# Calculated outward shift of the neighbours and maximum shift of a host atom of fluorine vacancies

This table holds the outward shift of the neighbours and maximum shift of a host atom for 9 fluorine vacancies. None of it is measured: the numbers were computed with MACE-MPA-0, using MACE 0.3.16.

```
crystal   crystal structure                                                                defect  mean outward shift of neighbours (Å)  max. shift of a host atom (Å)
WO2F2                     –                                    F vacancy, sheet, cell of 19 atoms                                  0.26                          0.284
AlPbS2F              P4/mmm                                           F vacancy, cell of 29 atoms                                  0.25                          0.247
InF3                   R-3c                                           F vacancy, cell of 31 atoms                                  0.11                          0.236
MgF2               P4_2/mnm  F vacancy, −2.4% biaxial strain in the (001) plane, cell of 23 atoms                                  0.18                          0.191
CaCrF4               I4/mcm                                           F vacancy, cell of 23 atoms                                  0.02                          0.169
ZrHfN2F2              P-4m2                                           F vacancy, cell of 23 atoms                                  0.04                          0.128
AlF3              ReO3 type                                           F vacancy, cell of 31 atoms                                  0.08                          0.083
CaF2               fluorite                                           F vacancy, cell of 23 atoms                                  0.04                          0.080
ScF3              ReO3 type                                           F vacancy, cell of 31 atoms                                  0.02                          0.070
```

There is a rough trend in the table: a larger maximum shift of a host atom mostly comes with a larger outward shift of the neighbours. For the F vacancy in CaCrF4 and the F vacancy in AlF3 the rule breaks down. The maximum shift of a host atom is 0.169 Å for the F vacancy in CaCrF4 and 0.083 Å for the F vacancy in AlF3, while the outward shift of the neighbours is 0.02 Å for the F vacancy in CaCrF4 and 0.08 Å for the F vacancy in AlF3, so the outward shift of the neighbours of the F vacancy in CaCrF4 is smaller.